## The substitution energy, distance to the site's neighbours, change in volume per atom and maximum atomic spin moment of manganese-doped crystals

This table gives calculated values of the substitution energy, distance to the site's neighbours, change in volume per atom and maximum atomic spin moment for 10 manganese-doped crystals, with every calculation done in GPAW at the PBEsol level.

```
crystal	crystal structure	defect	substitution energy (eV)	mean distance to neighbours (Å)	change in volume (%)	max. spin moment of an atom (μB)
W2MoSi6	C222	Mn-doped, cell of 36 atoms	0.98	2.57	-0.80	1.0
TiMo	CsCl type	Mn-doped, cell of 32 atoms	-0.18	2.65	-0.82	1.1
GeSn	R-3m	Mn-doped, cell of 28 atoms	1.11	2.52	-3.88	3.2
MoSiGe	I4mm	Mn-doped, cell of 27 atoms	1.02	2.62	-1.08	0.6
Cu	fcc	Mn-doped, cell of 27 atoms	0.62	2.54	0.82	3.4
YF3	ReO3 type	Mn-doped, cell of 32 atoms	8.05	2.00	-3.48	3.7
Al5Cu	P-3m1	Mn-doped, cell of 24 atoms	0.10	2.69	-0.44	2.2
GaCuSe2	I-42d	Mn-doped, −1.6% biaxial strain in the (001) plane, cell of 32 atoms	1.06	2.42	0.97	3.6
SiS2	I-42d	Mn-doped, cell of 24 atoms	1.84	2.18	-0.73	2.6
Al	hcp	Mn-doped, cell of 48 atoms	-0.10	2.77	-1.11	2.4
```

The distance to the site's neighbours and the substitution energy appear to be inversely linked, since a larger distance to the site's neighbours generally comes with a lower substitution energy in this set. When Mn-doped MoSiGe and Mn-doped Cu are compared, the tendency is reversed: Mn-doped MoSiGe has the larger distance to the site's neighbours, 2.62 Å against 2.54 Å, yet its substitution energy is higher, 1.02 eV against 0.62 eV.

The defect energies refer to neutral defects, where atoms are exchanged with the pure elements.